Calculated defect formation energy and outward shift of the neighbours of point defects in crystals that contain antimony

This table holds the defect formation energy and outward shift of the neighbours that I calculated for 6 point defects in crystals that contain antimony. The calculations were done with PBEsol in the unnamed code.

```
crystal     crystal structure                                             defect  defect formation energy (eV)  mean outward shift of neighbours (Å)
GaInSb2                   R3m  In-on-Ga antisite (site 1 of 2), cell of 32 atoms                           0.1                                   0.1
AlIn6Sb7                   R3  Al-on-In antisite (site 2 of 2), cell of 42 atoms                           0.0                                  -0.1
Ga6SbAsP4                C222  As-on-Ga antisite (next to 4 P), cell of 48 atoms                           2.2                                   0.1
Ga6Sb3As2P                 Cm         Ga vacancy (site 6 of 6), cell of 23 atoms                           2.2                                  -0.3
AlGaInSb3                  Cm                Ga-on-In antisite, cell of 36 atoms                           0.0                                  -0.1
CdSbO3                     R3         Sb vacancy (site 1 of 2), cell of 29 atoms                           2.2                                   0.0
```

Comparing the defect formation energy with the outward shift of the neighbours, I find no consistent pattern.